For 8 crystals that contain sodium, the minimum direct gaps were calculated with WC using Elk 10.4.9, and the results are collected in the following table. Prior to the calculations reported here, each structure was relaxed with PBEsol. The mean atomic mass in the table is not a result of the calculations but follows from the formula.

```
crystal	structure	minimum direct gap (eV)	mean atomic mass (u)
NaTlI2	P4/mmm	2.32	120.29
NaPbI3	cubic perovskite	1.12	122.18
NaCl	rock salt	5.06	29.22
NaBr	rock salt	4.07	51.45
NaTlCl2	P4/mmm	3.12	74.57
NaNbO3	R3m	3.47	32.78
NaH	rock salt	4.55	12.00
NaInS2	R-3m	2.00	50.48
```

Of all the entries, NaCl reaches the largest minimum direct gap and NaPbI3 the smallest minimum direct gap, at 5.06 eV and 1.12 eV respectively. In most cases, a crystal with a higher mean atomic mass has a smaller minimum direct gap. NaTlCl2 and NaInS2 run against this tendency: the mean atomic mass of NaTlCl2 is higher (74.57 u against 50.48 u), yet its minimum direct gap is larger (3.12 eV against 2.00 eV). NaBr and NaInS2 have nearly the same mean atomic mass, 51.45 u and 50.48 u, but clearly different minimum direct gap, 4.07 eV and 2.00 eV.